The density and mean nearest-neighbour distance of 10 crystals of space group P-1 that contain oxygen were computed with MACE 0.3.16, using MACE-MPA-0, and are shown in the following table.

```
crystal     density (g/cm³)  mean nearest-neighbour distance (Å)
K2Si4O9                2.20                                1.760
Ca3CdC4O12             3.08                                1.509
NaZnP2HO7              3.21                                1.562
Zn2AsHO5               4.31                                1.621
TiSi2GeO8              4.67                                1.803
ZrSi2GeO8              5.03                                1.822
BaSrCu2O4              5.42                                2.071
ZrHfTi2O8              5.79                                1.988
HfSi2GeO8              6.38                                1.820
HfTiSn2O8              6.75                                2.021
```

The density ranges from 2.20 g/cm³ for K2Si4O9 to 6.75 g/cm³ for HfTiSn2O8. As a rule, the density is higher where the mean nearest-neighbour distance is larger, though the rule is not strict. The tendency does not hold for K2Si4O9 and NaZnP2HO7. With 1.760 Å against 1.562 Å, K2Si4O9 has the larger mean nearest-neighbour distance, but with 2.20 g/cm³ against 3.21 g/cm³, its density is lower. The 3 crystals that contain hafnium have a mean density of 6.31 g/cm³. For the others, the mean is 3.99 g/cm³. The density rises throughout the series TiSi2GeO8 4.67 g/cm³, ZrSi2GeO8 5.03 g/cm³, HfSi2GeO8 6.38 g/cm³, in which one element is taken from one row further down the same group each time.

Whether each of these crystals can be made is not something these calculations answer. Some of them exist only on paper.